# Results for crystals that contain yttrium: minimum optical phonon frequency, mean nearest-neighbour distance and maximum zone-centre phonon frequency without LO shift

Calculations with PBEsol in VASP provided the minimum optical phonon frequency, mean nearest-neighbour distance and maximum zone-centre phonon frequency without LO shift of the 14 crystals that contain yttrium collected in the following table.

| crystal | min. optical phonon at Γ (cm⁻¹) | mean nearest-neighbour distance (Å) | max. phonon at Γ, no LO shift (cm⁻¹) |
|---|---|---|---|
| YScBN3 (P3m1) | -505.69 | 2.128 | 703 |
| YScAlN3 (I4mm) | -199.48 | 2.063 | 751 |
| YSc2Ga3N6 (C2/m) | -186.14 | 2.084 | 619 |
| YSc2N3 (P4/mmm) | -128.34 | 2.249 | 605 |
| RbYSO (Pmm2) | 44.96 | 2.432 | 424 |
| LuYO3 (P-3m1) | 68.39 | 2.225 | 558 |
| YHF2 (P4/mmm) | 71.73 | 2.141 | 1369 |
| YHO2 (Pnma) | 74.55 | 1.470 | 2815 |
| YScIn2N4 (R3m) | 88.72 | 2.310 | 589 |
| YCdPt (I4mm) | 89.21 | 2.906 | 206 |
| NaYSO (P3m1) | 94.63 | 2.265 | 661 |
| YCo2 (cubic Laves) | 113.23 | 2.633 | 250 |
| YAlGa2N4 (Pm) | 117.94 | 1.942 | 772 |
| Y2SeO2 (P-3m1) | 138.89 | 2.399 | 455 |

The largest mean nearest-neighbour distance in the table belongs to YCdPt, with 2.906 Å. The smallest mean nearest-neighbour distance is that of YHO2, with 1.470 Å. A higher maximum zone-centre phonon frequency without LO shift is, for the most part, accompanied by a smaller mean nearest-neighbour distance. YHF2 and YScAlN3 do not follow the tendency. The maximum zone-centre phonon frequency without LO shift is 1369 cm⁻¹ for YHF2 and 751 cm⁻¹ for YScAlN3, so higher for YHF2, while the mean nearest-neighbour distance of YHF2 (2.141 Å) is larger than that of YScAlN3 (2.063 Å). In the table of phonon frequencies, a negative value denotes an imaginary frequency, which indicates that the structure is not stable in this form.